## Calculated values of volume per atom and density for crystals of four elements

The table lists 9 crystals of four elements together with their volume per atom and density, calculated with PBE in VASP 6.6.1. Unlike the other columns, the mean atomic mass is obtained from the formula and not from calculation.

```
crystal            volume per atom (Å³)  mean atomic mass (u)  density (g/cm³)
Al2In2As3P (Fmm2)                 25.57                 67.42            4.378
VWAsC (R3m)                       12.91                 80.43           10.344
TaNb2VC2 (Cm)                     13.37                 73.62            9.142
Rb3KSeS4 (R3m)                    34.40                 55.86            2.696
In4SbAsP2 (Cm)                    29.60                 89.74            5.034
AlGaPN (P-6m2)                    15.90                 35.42            3.700
HfTi2CN2 (I4mm)                   10.62                 52.37            8.189
TaNbWC3 (Imm2)                    10.98                 82.29           12.445
Sc2Ga2InN5 (R-3m)                 11.12                 41.42            6.184
```

Of all crystals listed, TaNbWC3 has the highest density (12.445 g/cm³) and Rb3KSeS4 the lowest (2.696 g/cm³). A higher density goes, as a rule, with a smaller volume per atom. The tendency does not hold for VWAsC and HfTi2CN2. With a density of 10.344 g/cm³, VWAsC exceeds HfTi2CN2 (8.189 g/cm³), but the volume per atom of VWAsC, 12.91 Å³, is larger than that of HfTi2CN2, 10.62 Å³. The greater density of VWAsC follows from the mass of its atoms alone. Its mean atomic mass is 80.43 u, against 52.37 u for HfTi2CN2, and this outweighs the larger volume per atom of VWAsC. The 4 crystals that contain carbon have a mean density of 10.030 g/cm³. For the remaining crystals the mean is 4.398 g/cm³.